Calculated band gap and effective electron mass for crystals that contain cadmium

What you see in the table are the band gap and effective electron mass of 7 crystals that contain cadmium, calculated with revPBE using FLEUR. These calculations use structures that were relaxed with a different method, PBEsol. The column with the mean atomic mass needs no calculation at all. You can read it off the formula.

| crystal | band gap (eV) | mean atomic mass (u) | electron mass (mₑ) |
|---|---|---|---|
| ZnCdTe2 (P3m1) | 1.0 | 108 | 0.087 |
| Zn3CdTe4 (Cm) | 1.2 | 102 | 0.091 |
| CaCd2P2 (P-3m1) | 1.1 | 65 | 0.130 |
| BeCdSeS (P3m1) | 1.2 | 58 | 0.175 |
| ZnCdSn2O6 (R3) | 1.4 | 51 | 0.186 |
| SrCdAsI (Pmm2) | 1.0 | 100 | 0.217 |
| MgCdSn2O6 (R3) | 1.9 | 47 | 0.238 |

In general, a larger band gap comes with a lower mean atomic mass in this table, with some exceptions. Zn3CdTe4 and CaCd2P2 go against the trend. Zn3CdTe4 has the larger band gap of the two (1.2 eV versus 1.1 eV), but its mean atomic mass of 102 u is higher than the 65 u we get for CaCd2P2.